The table lists 9 crystals that contain carbon with their band gap, volume per atom and density. Every value comes from my r2SCAN+D3(BJ)-ATM calculations in the unnamed code.

```
crystal                 band gap (eV)  volume per atom (Å³)  density (g/cm³)
CO2 (P3_121)                      7.0                 7.087             3.44
Ge2CO6 (C222)                     4.3                12.936             3.61
ZnH10C10N2Cl4 (P2_1/c)            2.5                12.299             1.83
TeH3C4 (P2_1/c)                   2.1                13.553             2.74
H3C8NOF2 (P2_1/c)                 1.1                10.108             1.83
Ga4C3 (R-3m)                      0.5                12.225             6.11
Ta5W2C7 (R-3m)                    0.0                10.842            14.84
ZrNbCN (P4/mmm)                   0.0                11.696             7.46
NbW2CN2 (Cm)                      0.0                10.407            13.31
```

As far as I can see, band gap tends to drop as density rises in this set. Ge2CO6 and H3C8NOF2 don't fit the trend. Although Ge2CO6 has the higher density (3.61 g/cm³ versus 1.83 g/cm³), its band gap is larger: 4.3 eV against 1.1 eV.

CO2 and ZnH10C10N2Cl4 likewise do not fit. Although the density of CO2 is higher (3.44 g/cm³ versus 1.83 g/cm³), CO2 has a band gap of 7.0 eV, which is larger than the 2.5 eV I got for ZnH10C10N2Cl4. If I take only the 3 crystals that contain oxygen, the band gap averages 4.1 eV. The others average 0.8 eV.